### Crystals of the CsCl type: lattice parameters a

Calculations with PBE in VASP provided the lattice parameters a of 7 crystals of the CsCl type, which are summarized in the table below. The mean atomic mass requires no calculation of the crystal. It is obtained from the formula alone.

```
crystal  mean atomic mass (u)  a (Å)
ZnO                      40.7  2.691
OsO                     103.1  2.794
SnTe                    123.2  3.889
SbP                      76.4  3.467
KAg                      73.5  4.122
NaFe                     39.4  3.416
FePb                    131.5  3.261
```

For these crystals, knowing the mean atomic mass says little about the lattice parameter a. The lattice parameter a ranges from 2.691 Å for ZnO to 4.122 Å for KAg.